This entry covers 11 crystals of space group P4/mmm. Their minimum direct gaps come from HSE06 calculations run in VASP. All calculations start from structures that had already been relaxed with PBEsol. The column for the mean atomic mass is taken from the formula rather than from the calculations.

```
crystal     minimum direct gap (eV)  mean atomic mass (u)
CaTi2PbO6                      2.76                 43.90
Cs2LiSbBr6                     0.34                 87.39
ScPb2SbO6                      3.39                 67.71
MgZnO2                         4.65                 30.42
NaTlI2                         3.21                120.29
Rb2GeSnBr6                     0.34                 84.17
BaHf2PbO6                      4.83                 79.75
LiTlI2                         2.70                116.28
SrHfAl2O6                      4.25                 41.61
Ba2CeZrO6                      4.45                 60.20
SrMgF4                         8.10                 31.32
```

As a rule, the minimum direct gap goes down as the mean atomic mass goes up, though not in every case. It does not hold for NaTlI2 and Rb2GeSnBr6. Here the crystal with the higher mean atomic mass, NaTlI2 (120.29 u against 84.17 u), is also the one whose minimum direct gap is larger (3.21 eV against 0.34 eV).